**Calculated values of band gap, lattice parameter a and density for crystals with the wurtzite structure**

The band gap, lattice parameter a and density shown in the table for 13 crystals with the wurtzite structure are not measured but computed, using r2SCAN+D3(BJ) as implemented in VASP 6.6.1. The mean atomic mass given in the table is not a result of the calculations but follows directly from the chemical formula.

| crystal | band gap (eV) | mean atomic mass (u) | a (Å) | density (g/cm³) |
|---|---|---|---|---|
| LiCl | 6.771 | 21 | 3.86 | 1.8 |
| CuCl | 1.044 | 49 | 3.73 | 4.4 |
| CdTe | 1.253 | 120 | 4.61 | 5.7 |
| InSb | 0.146 | 118 | 4.60 | 5.7 |
| HgI | 0.000 | 164 | 4.24 | 7.1 |
| MgTe | 3.249 | 76 | 4.55 | 3.8 |
| YCl | 0.000 | 62 | 3.58 | 4.0 |
| AlN | 5.020 | 20 | 3.10 | 3.3 |
| BeSe | 3.655 | 44 | 3.62 | 4.3 |
| GeC | 2.693 | 42 | 3.23 | 5.9 |
| MgO | 4.270 | 20 | 3.28 | 2.9 |
| SiC | 2.643 | 20 | 3.06 | 3.3 |
| ZnSe | 1.990 | 72 | 3.98 | 5.3 |

The two ends of the table in lattice parameter a are CdTe, with 4.61 Å, and SiC, with 3.06 Å, the former having the largest lattice parameter a and the latter the smallest lattice parameter a. The table suggests that the lattice parameter a follows the mean atomic mass in the same direction, so that a higher mean atomic mass generally goes along with a larger lattice parameter a. A counterexample is provided by YCl, whose mean atomic mass of 62 u is higher than the 21 u of LiCl, while its lattice parameter a (3.58 Å) is nevertheless smaller than the 3.86 Å of LiCl.